The entries in the table are the outward shift of the neighbours and defect formation energy of 9 zinc vacancies, computed with MACE-MPA-0 in MACE.

| crystal | crystal structure | defect | mean outward shift of neighbours (Å) | defect formation energy (eV) |
|---|---|---|---|---|
| Zn2AlGa3O8 | R-3m | Zn vacancy, cell of 27 atoms | 0.1 | 6.1 |
| ZnSiO3 | C2/m | Zn vacancy, cell of 29 atoms | 0.1 | 5.2 |
| Zn3AlInO6 | R3m | Zn vacancy (site 2 of 3), cell of 32 atoms | 0.2 | 5.2 |
| Zn2Sn3O8 | P6_3mc | Zn vacancy (4-fold site), cell of 25 atoms | 0.1 | 5.1 |
| Zn5CdO6 | R3 | Zn vacancy (site 3 of 3), cell of 23 atoms | 0.3 | 4.8 |
| MgZnSn2O6 | R3 | Zn vacancy, cell of 39 atoms | 0.1 | 4.8 |
| MgZnO2 | P3m1 | Zn vacancy, −4.5% biaxial strain in the (0001) plane, cell of 35 atoms | 0.1 | 4.2 |
| ZnO | zinc blende | Zn vacancy, cell of 31 atoms | 0.2 | 1.4 |
| ZnGeN2 | R-3m | Zn vacancy, cell of 27 atoms | 0.1 | 0.1 |

For these crystals, the outward shift of the neighbours and the defect formation energy appear to be unrelated. The highest defect formation energy in the table belongs to the Zn vacancy in Zn2AlGa3O8 (6.1 eV), the lowest to the Zn vacancy in ZnGeN2 (0.1 eV). Each defect is neutral, and its energy is given for atoms exchanged with the pure elements.